### Table of Young's modulus, elastic constant C12 and elastic constant C33, crystals that contain antimony

Below are 13 crystals that contain antimony with their Young's modulus, elastic constant C12 and elastic constant C33. Each value was computed in UPET 0.3.1 at the PET-OMAD-S level.

| crystal | structure | Young's modulus (GPa) | C12 (GPa) | C33 (GPa) |
|---|---|---|---|---|
| CdSnBiSb | R3m | 26.9 | 37.48 | 48.7 |
| AuSbS2 | R-3m | 29.8 | 92.28 | 106.1 |
| AlGaIn2Sb4 | P-42m | 59.2 | 33.03 | 65.2 |
| Ga2In5SbAs6 | R3m | 64.2 | 34.37 | 101.1 |
| BeSnSb2 | I-42d | 65.6 | 39.23 | 69.7 |
| Ga5Sb4P | R3m | 70.3 | 33.31 | 104.3 |
| Ga3In2SbAs4 | R3m | 70.8 | 34.79 | 108.0 |
| In4SbP3 | I-42m | 71.6 | 45.94 | 81.5 |
| Al2Ga2Sb3P | P3m1 | 73.3 | 39.81 | 115.7 |
| Al3Ga2BSb6 | P3m1 | 73.4 | 36.27 | 121.2 |
| GaB2SbAs2 | P3m1 | 140.2 | 52.20 | 205.9 |
| GaPt6Sb | P4/mmm | 150.0 | 184.50 | 268.3 |
| B5Sb4As | R3m | 174.3 | 51.67 | 223.5 |

The Young's modulus is highest for B5Sb4As and lowest for CdSnBiSb. The two values are 174.3 GPa and 26.9 GPa. In most cases, where the elastic constant C33 is higher, the Young's modulus is higher. Not all pairs follow the trend. AuSbS2 has a higher elastic constant C33 than BeSnSb2 (106.1 GPa vs. 69.7 GPa). Its Young's modulus is lower, though: 29.8 GPa vs. 65.6 GPa. Split the table by whether the crystals contain boron. The 3 that do have a mean Young's modulus of 129.3 GPa. The others have 68.2 GPa. Calculations like these do not tell whether a crystal can actually be made. Several of the crystals here exist only on paper.